Listed below are the maximum shift of a host atom and outward shift of the neighbours of 9 magnesium vacancies in crystals that contain oxygen. All values are calculated, with MACE-MPA-0 as the method and MACE as the program.

\begin{tabular}{lrrrr}
\hline
crystal & crystal structure & defect & max. shift of a host atom (Å) & mean outward shift of neighbours (Å) \\
\hline
MgO & rock salt & Mg vacancy, cell of 31 atoms & 0.11 & 0.11 \\
Mg5ZnO6 & C2/m & Mg vacancy (site 1 of 3), cell of 23 atoms & 0.13 & 0.11 \\
MgNiO2 & R-3m & Mg vacancy, cell of 27 atoms & 0.16 & 0.16 \\
MgZn2O3 & R3 & Mg vacancy (site 1 of 2), cell of 23 atoms & 0.26 & 0.23 \\
MgZnO2 & P3m1 & Mg vacancy (site 3 of 3), cell of 47 atoms & 0.37 & 0.20 \\
Mg4SiGeO8 & I-4 & Mg vacancy, cell of 27 atoms & 0.41 & 0.23 \\
Mg3Zn5O8 & Pm & Mg vacancy (site 3 of 3), cell of 31 atoms & 0.44 & 0.23 \\
Mg2ZnCdO4 & Pm & Mg vacancy (site 2 of 2), +0.8\% biaxial strain in the (001) plane, cell of 31 atoms & 0.65 & 0.37 \\
Na6MgO4 & P6\_3mc & Mg vacancy, cell of 43 atoms & 0.75 & 0.17 \\
\hline
\end{tabular}

A larger maximum shift of a host atom is, for the most part, accompanied by a larger outward shift of the neighbours. The comparison of the Mg vacancy in Na6MgO4 with the Mg vacancy in MgZn2O3 runs against this tendency. Although the maximum shift of a host atom of the Mg vacancy in Na6MgO4 is larger, at 0.75 Å compared with 0.26 Å, its outward shift of the neighbours of 0.17 Å is smaller than the 0.23 Å of the Mg vacancy in MgZn2O3.